The table lists 12 crystals of space group R32 with their Drude plasma energy and mean nearest-neighbour distance. All values were calculated with PBEsol in the unnamed code.

<table>
<tr><th>crystal</th><th>Drude plasma energy (eV)</th><th>mean nearest-neighbour distance (Å)</th></tr>
<tr><td>In5Sn</td><td>9.01</td><td>3.2650</td></tr>
<tr><td>Si5Sn</td><td>8.86</td><td>2.6111</td></tr>
<tr><td>IrRu5</td><td>7.98</td><td>2.6372</td></tr>
<tr><td>InCu5</td><td>7.89</td><td>2.5831</td></tr>
<tr><td>Au5Pd</td><td>7.59</td><td>2.8298</td></tr>
<tr><td>InAu5</td><td>7.50</td><td>2.8870</td></tr>
<tr><td>RhRu5</td><td>7.21</td><td>2.6319</td></tr>
<tr><td>VMo2N3</td><td>6.10</td><td>2.1121</td></tr>
<tr><td>InPd5</td><td>4.70</td><td>2.7588</td></tr>
<tr><td>Al5W</td><td>4.31</td><td>2.7135</td></tr>
<tr><td>Al5Mo</td><td>4.08</td><td>2.7103</td></tr>
<tr><td>TaAl5</td><td>3.84</td><td>2.7384</td></tr>
</table>

In5Sn has the largest mean nearest-neighbour distance in the table, 3.2650 Å. VMo2N3 has the smallest, 2.1121 Å. Knowing the Drude plasma energy of a crystal here does not tell us much about its mean nearest-neighbour distance.